Effective hole mass and formation energy of crystals of space group I-4

Here are 9 crystals of space group I-4, with their effective hole mass and formation energy as calculated with PBEsol using Quantum ESPRESSO. Unlike the other columns, the mean atomic mass needs no calculation, since the formula alone fixes it.

```
crystal	hole mass (mₑ)	mean atomic mass (u)	formation energy (eV/atom)
Li3InH8N4	2.358	12.48	-0.41
Sc2AlGaN4	2.643	30.33	-1.32
Al4GaP5	0.316	33.25	-0.54
MgZn4O5	0.580	36.58	-1.71
ZnCdCl4	1.159	53.27	-1.12
LaScTa2O8	1.727	56.15	-3.20
CaZrHfPbO6	1.220	61.30	-2.99
ZnCdSi2As4	0.150	66.71	-0.12
InB4Sb4P	0.236	67.61	0.33
```

Sc2AlGaN4 tops the list for effective hole mass with 2.643 mₑ, while ZnCdSi2As4 comes last with 0.150 mₑ. By and large, the larger the effective hole mass, the lower the mean atomic mass. The tendency has exceptions, among them LaScTa2O8 and Al4GaP5. Although the effective hole mass of LaScTa2O8 is larger, at 1.727 mₑ against 0.316 mₑ, its mean atomic mass is higher: 56.15 u against 33.25 u.